Calculated electron affinity, surface energy, mean nearest-neighbour distance and ionisation energy for films that contain hafnium

Table lists 7 films that contain hafnium with electron affinity, surface energy, mean nearest-neighbour distance and ionisation energy, calculated with PBE in CP2K 2026.2.

```
crystal,crystal structure,film,electron affinity (eV),surface energy (J/m²),mean nearest-neighbour distance (Å),ionisation energy (eV)
HfTiO4(010),P2_1/m,7.3 Å,4.096,0.55,1.877,7.53
ZrHfTi2O8(010),Imm2,10.1 Å,5.394,0.81,1.920,7.18
HfSnO4(100),Cmmm,13.4 Å,6.267,0.91,2.036,7.47
HfGeO4(001),I4_1/a,5.2 Å,4.159,0.95,1.851,7.34
ZrHfO4(001),P2_1/c,8.0 Å,2.949,1.36,2.018,6.30
HfO2(010),Pca2_1,10.1 Å,3.457,1.93,2.043,7.11
HfC(110),zinc blende,10.7 Å,2.957,1.98,2.125,3.15
```

The highest surface energy belongs to HfC(110) (1.98 J/m²) and the lowest to HfTiO4(010) (0.55 J/m²). In most rows a higher ionisation energy goes with a lower surface energy. Counterexample: ionisation energy of HfSnO4(100) is higher than that of ZrHfTi2O8(010) (7.47 eV, 7.18 eV), yet the surface energy of HfSnO4(100) is higher (0.91 J/m², 0.81 J/m²). ZrHfTi2O8(010) and HfO2(010) match closely in ionisation energy (7.18 eV vs 7.11 eV) while differing in surface energy (0.81 J/m² vs 1.93 J/m²).